The table lists the density of states near the Fermi level and maximum atomic spin moment of 6 crystals of space group P4/mmm, calculated with PBEsol in GPAW 26.7.0. Each structure had first been relaxed with LDA. The mean atomic mass is fixed by the formula and does not depend on the calculations.

```
crystal     mean atomic mass (u)  DOS within 0.2 eV of the Fermi level (states/eV per atom)  max. spin moment of an atom (μB)
AlCo6Mo                       60                                                       1.15                              0.32
AlCo6W                        71                                                       1.14                              0.46
NbAlCo6                       59                                                       1.21                              0.77
La2AlFeO6                     46                                                       0.31                              1.12
MnFe3                         56                                                       1.02                              2.20
Fe2Pd4SiGe                    80                                                       0.98                              2.64
```

As a tendency, a higher density of states near the Fermi level goes with a smaller maximum atomic spin moment. NbAlCo6 and AlCo6Mo run against this: NbAlCo6 has the higher density of states near the Fermi level (1.21 states/eV per atom against 1.15 states/eV per atom), yet its maximum atomic spin moment is larger, 0.77 μB against 0.32 μB.